I have now computed minimum direct gap and effective electron mass for 11 crystals that contain oxygen with PBE, running Quantum ESPRESSO 7.5, and the results are collected in the following table. The crystal structures used here had already been relaxed with PBEsol before I ran these calculations. The column of mean atomic mass is derived from the formula of each crystal rather than calculated.

| crystal | minimum direct gap (eV) | electron mass (mₑ) | mean atomic mass (u) |
|---|---|---|---|
| NaClO3 (P2_1/m) | 5.2 | 2.511 | 21 |
| ZrTiO4 (P2_1/m) | 3.4 | 1.282 | 34 |
| Y2O3 (Ia-3) | 4.3 | 0.544 | 45 |
| Ba2TiSnO6 (Fm-3m) | 3.1 | 0.472 | 54 |
| SrSb2O6 (P-31m) | 3.4 | 0.413 | 47 |
| Si3SnO8 (Immm) | 3.6 | 0.354 | 28 |
| ZrHfPb2O6 (P4mm) | 2.7 | 0.325 | 78 |
| AlGa3O6 (R3) | 3.6 | 0.279 | 33 |
| SnSiO4 (I4_1/amd) | 2.3 | 0.276 | 35 |
| TiRuBi2O6 (R-3) | 0.7 | 0.273 | 66 |
| Mg2ZrHfO6 (Fm-3m) | 0.8 | 0.246 | 41 |

I find the largest effective electron mass for NaClO3, at 2.511 mₑ, and the smallest effective electron mass for Mg2ZrHfO6, at 0.246 mₑ. On the whole, a larger effective electron mass is mostly found in the crystals whose minimum direct gap is larger. The trend does not hold for AlGa3O6 and Ba2TiSnO6. Although the minimum direct gap of AlGa3O6 is larger (3.6 eV compared with 3.1 eV), its effective electron mass of 0.279 mₑ is smaller than the 0.472 mₑ of Ba2TiSnO6. I also found Si3SnO8 and ZrTiO4 to go against the trend. The minimum direct gap of Si3SnO8 is larger, at 3.6 eV compared with 3.4 eV for ZrTiO4, but its effective electron mass is smaller, at 0.354 mₑ against 1.282 mₑ.